# Films with (11-20) faces: density of states near the Fermi level and work function

In GPAW, with PBE+D3(BJ), the density of states near the Fermi level and work function were calculated for 10 films with (11-20) faces, and the table reports the results. Relaxation of the crystal structures had been done beforehand with PBEsol.

\begin{tabular}{lrrrr}
\hline
crystal & crystal structure & film & DOS within 0.2 eV of the Fermi level (states/eV per atom) & work function (eV) \\
\hline
ZnPbPN(11-20) & P3m1 & 7.5 Å & 0.2 & 4.97 \\
MgBC(11-20) & P-6m2 & 7.1 Å & 0.2 & 3.39 \\
Si2Ge3C(11-20) & P3m1 & 5.6 Å & 0.3 & 4.50 \\
Li2Si(11-20) & R-3m & 4.3 Å & 0.3 & 2.85 \\
Al2PN(11-20) & R-3m & 7.8 Å & 0.3 & 4.56 \\
SnGeSiC(11-20) & P3m1 & 5.6 Å & 0.3 & 4.79 \\
Ga2AsN(11-20) & R3m & 5.4 Å & 0.4 & 4.38 \\
CdSnBiSb(11-20) & R3m & 7.0 Å & 0.5 & 4.40 \\
SiGe2Pb(11-20) & R3m & 6.2 Å & 0.5 & 4.56 \\
ZnSnBi2(11-20) & R3m & 6.9 Å & 0.6 & 4.30 \\
\hline
\end{tabular}

For these crystals, knowing the density of states near the Fermi level says little about the work function. The largest work function in the table belongs to ZnPbPN(11-20) (4.97 eV), the smallest to Li2Si(11-20) (2.85 eV).